This table holds the volume per atom and density of 10 crystals of two elements. The numbers come from BEEF-vdW calculations run in VASP. The mean atomic mass is not a calculated result. It follows from the formula.

| crystal | structure | mean atomic mass (u) | volume per atom (Å³) | density (g/cm³) |
|---|---|---|---|---|
| GaSb | zinc blende | 95.7 | 30.6 | 5.187 |
| ScF3 | ReO3 type | 25.5 | 17.1 | 2.481 |
| InAs | wurtzite | 94.9 | 30.3 | 5.204 |
| HgSe | zinc blende | 139.8 | 31.9 | 7.272 |
| BAs | zinc blende | 42.9 | 14.1 | 5.063 |
| SnSe2 | CdI2 type | 92.2 | 29.7 | 5.158 |
| SnO | P4/nmm | 67.4 | 19.7 | 5.666 |
| BeTe | zinc blende | 68.3 | 23.0 | 4.934 |
| CdO | rock salt | 64.2 | 13.9 | 7.665 |
| LaTe | rock salt | 133.3 | 34.7 | 6.375 |

The volume per atom spans from 13.9 Å³ for CdO to 34.7 Å³ for LaTe. As a rule, a larger volume per atom comes with a higher mean atomic mass. There may be exceptions. The trend is not strict. For ScF3 the volume per atom is 17.1 Å³, for CdO it is 13.9 Å³. So ScF3 has the larger volume per atom. But the mean atomic mass of ScF3 (25.5 u) is lower than that of CdO (64.2 u).